## The change in volume per atom, substitution energy and maximum gap near the Fermi level of point defects in crystals that contain potassium as calculated

Below are 13 point defects in crystals that contain potassium with their change in volume per atom, substitution energy and maximum gap near the Fermi level. All values are calculated, with PBEsol in VASP 6.6.1.

```
crystal    crystal structure                                                               defect  change in volume (%)  substitution energy (eV)  max. gap near the Fermi level (eV)
KMgF3       cubic perovskite                                           Hg-doped, cell of 35 atoms                 0.251                     4.764                                4.65
RbKIBr                P4/mmm                                           Te-doped, cell of 32 atoms                 0.190                     2.882                                3.02
KNaI2                   R-3m                                           Te-doped, cell of 28 atoms                 0.128                     2.744                                2.69
K2CdSe2O6               R-3m                                           Bi-doped, cell of 44 atoms                 2.403                     2.247                                3.35
KLiTe                 P4/nmm  Cd-doped, +1.5% biaxial strain in the (001) plane, cell of 24 atoms                 1.909                     2.189                                1.59
KPt2S3                  R-3m                                            P-doped, cell of 24 atoms                 0.571                     0.968                                0.37
CsKH2F4                 I422                                           Ba-doped, cell of 32 atoms                 6.939                     0.686                                6.24
KNbO3                    R3m                                           Mg-doped, cell of 35 atoms                −1.220                     0.515                                1.79
KMgP                  P4/nmm                                           Sr-doped, cell of 24 atoms                −0.262                     0.487                                1.54
KLaSiS4               P2_1/m                                            Y-doped, cell of 28 atoms                −0.947                     0.347                                2.47
K4CdAs2                 R-3m                                           Ca-doped, cell of 28 atoms                −2.755                    −0.189                                0.55
KSb                   P2_1/c                                           Sr-doped, cell of 32 atoms                −1.044                    −0.258                                0.60
K2SnAs2S6                P-3                                           Mg-doped, cell of 33 atoms                −2.334                    −0.822                                1.23
```

No crystal here has a substitution energy above that of Hg-doped KMgF3 (4.764 eV) or below that of Mg-doped K2SnAs2S6 (−0.822 eV). Where the change in volume per atom is larger, the substitution energy tends to be higher too. The tendency does not hold for Ba-doped CsKH2F4 and Te-doped RbKIBr. The change in volume per atom of Ba-doped CsKH2F4 is larger (6.939 % against 0.190 %), but its substitution energy (0.686 eV) is lower than that of Te-doped RbKIBr (2.882 eV). The same break occurs between Bi-doped K2CdSe2O6 and Hg-doped KMgF3, too. In my data Bi-doped K2CdSe2O6 has a change in volume per atom of 2.403 % and Hg-doped KMgF3 one of 0.251 %, so the change in volume per atom of Bi-doped K2CdSe2O6 is larger. Even so, the substitution energy of Bi-doped K2CdSe2O6 comes out at 2.247 eV, which is lower than the 4.764 eV of Hg-doped KMgF3. Separating out the 3 crystals that contain sulfur gives a mean substitution energy of 0.164 eV for them and 1.607 eV for the rest. All defects are treated as neutral. Their energies refer to exchange of atoms with the pure elements.